### Calculated basal-plane phonon-limited resistivity at 300 K, electron mean free path at 300 K, electron–phonon coupling constant and mean nearest-neighbour distance for crystals that contain titanium

Using the unnamed code at the PBEsol level, we computed the basal-plane phonon-limited resistivity at 300 K, electron mean free path at 300 K, electron–phonon coupling constant and mean nearest-neighbour distance of 6 crystals that contain titanium. The table collects these results.

```
crystal	structure	basal-plane phonon-limited resistivity at 300 K (μΩ cm)	electron mean free path at 300 K (nm)	electron–phonon coupling λ	mean nearest-neighbour distance (Å)
TiTaC2	P4/nmm	13	8	0.40	2.136
TiTaN	P3m1	25	12	0.20	2.107
TiNbAl2	I4/mmm	25	5	0.55	2.792
TiAs	NiAs type	52	4	0.35	2.576
Ti2Mo	P-3m1	60	2	0.90	2.666
HfTi2NbN4	P-6m2	85	4	0.54	2.150
```

The mean nearest-neighbour distance ranges from 2.107 Å for TiTaN to 2.792 Å for TiNbAl2. Crystals with a larger electron–phonon coupling constant mostly have a larger mean nearest-neighbour distance as well, although this is a tendency rather than a strict rule. TiTaC2 and TiAs go against this. The electron–phonon coupling constant is larger for TiTaC2 (0.40) than for TiAs (0.35), whereas the mean nearest-neighbour distance of TiTaC2, 2.136 Å, is smaller than that of TiAs, 2.576 Å.